The table lists the lattice thermal conductivity at 300 K and mean nearest-neighbour distance of 9 crystals that contain aluminium, which I calculated with PBEsol in Quantum ESPRESSO.

```
crystal           lattice thermal conductivity at 300 K (W/(m K))  mean nearest-neighbour distance (Å)
Al3BN4 (P6_3mc)                                              97.5                               1.6998
Al2GaN3 (P4/nmm)                                             19.7                               2.0217
AlTlAsP (R3m)                                                15.6                               2.4413
Sc2AlInN4 (Cmmm)                                              9.3                               2.1633
ZnAlInO4 (R3m)                                               23.0                               1.9696
AlSb (P4_2/mnm)                                              13.1                               2.6523
Al3P2N (Cmc2_1)                                              45.5                               2.0667
MgAlInO4 (R3m)                                               22.9                               1.9436
Al3AsPN (Imm2)                                               19.9                               2.1816
```

The lattice thermal conductivity at 300 K and the mean nearest-neighbour distance tend to run against each other: a higher lattice thermal conductivity at 300 K mostly comes with a smaller mean nearest-neighbour distance. One exception is AlTlAsP: its lattice thermal conductivity at 300 K is higher than that of Sc2AlInN4 (15.6 W/(m K) against 9.3 W/(m K)), yet its mean nearest-neighbour distance is larger (2.4413 Å against 2.1633 Å).